# Crystals that contain carbon, density of states near the Fermi level, formation energy, mean nearest-neighbour distance and density

The following 12 crystals that contain carbon are listed with their density of states near the Fermi level, formation energy, mean nearest-neighbour distance and density, as calculated in VASP with r2SCAN.

| crystal | structure | DOS within 0.2 eV of the Fermi level (states/eV per atom) | formation energy (eV/atom) | mean nearest-neighbour distance (Å) | density (g/cm³) |
|---|---|---|---|---|---|
| Hf3TiAl2C2 | P3m1 | 0.3 | -0.7983 | 2.398 | 8.65 |
| HfC | rock salt | 0.1 | -1.1802 | 2.317 | 12.72 |
| Hf4C3N | Pm-3m | 0.2 | -1.4491 | 2.301 | 13.01 |
| HfTa2C3 | P-3m1 | 0.2 | -0.9075 | 2.249 | 13.84 |
| Hf3Ti2C5 | Immm | 0.1 | -1.0822 | 2.231 | 9.91 |
| TaMoC2 | Imm2 | 0.6 | -0.2533 | 2.197 | 11.41 |
| Ta2Nb4CN2 | C2 | 0.3 | -0.9351 | 2.165 | 10.50 |
| TiNb3Mo2C3 | P3m1 | 0.5 | -0.5059 | 2.153 | 7.67 |
| NbV3C4 | Cmmm | 0.5 | -0.5764 | 2.097 | 6.38 |
| AlFe6SnC2 | Fm-3m | 0.7 | 0.0924 | 2.083 | 7.36 |
| SiGeC | P3m1 | 0.2 | 1.1776 | 2.036 | 3.87 |
| Ti2Mo2CN | Imm2 | 0.7 | -0.6957 | 2.035 | 6.86 |

Mean nearest-neighbour distance and formation energy tend to move in opposite directions: where mean nearest-neighbour distance is larger, formation energy is mostly lower. Hf3TiAl2C2 and Hf3Ti2C5 depart from this. The mean nearest-neighbour distance of Hf3TiAl2C2 is larger (2.398 Å against 2.231 Å), but its formation energy is higher (-0.7983 eV/atom against -1.0822 eV/atom). The mean formation energy is -1.0835 eV/atom among the 5 crystals that contain hafnium and -0.2423 eV/atom among the others.